Below are 13 crystals that contain tin with their formation energy and maximum zone-centre phonon frequency without LO shift. We computed them with PET-OMAD-S, using UPET.

| crystal | structure | formation energy (eV/atom) | max. phonon at Γ, no LO shift (cm⁻¹) |
|---|---|---|---|
| Cd3SnTe4 | P4/mmm | -0.2756 | 127 |
| Ag2AuSn | Pmm2 | 0.0537 | 175 |
| MgZnAgSn | F-43m | -0.0250 | 181 |
| Si4Ge4SnC | Imm2 | 0.2158 | 518 |
| Si2Ge3Sn | I-4m2 | 0.0528 | 376 |
| MoSnSe4 | I-4 | -0.1484 | 325 |
| Si5SnN8 | I-4 | -0.8833 | 968 |
| Si14GeSn | P-42m | 0.0363 | 488 |
| Sn2TeSe | R-3m | -0.3671 | 129 |
| Zn6GeSn | Pmm2 | 0.1272 | 203 |
| Ag2SnPbTe4 | I-4 | -0.0516 | 166 |
| Sn3Sb2Te6 | C2/m | -0.1631 | 123 |
| SnBiSbS4 | I-4m2 | -0.2989 | 220 |

The highest formation energy is found for Si4Ge4SnC (0.2158 eV/atom), the lowest formation energy for Si5SnN8 (-0.8833 eV/atom). We see no clear link between the formation energy and the maximum zone-centre phonon frequency without LO shift here. Of the crystals, 4 contain germanium. Their mean formation energy is 0.1080 eV/atom, against -0.2399 eV/atom for the others.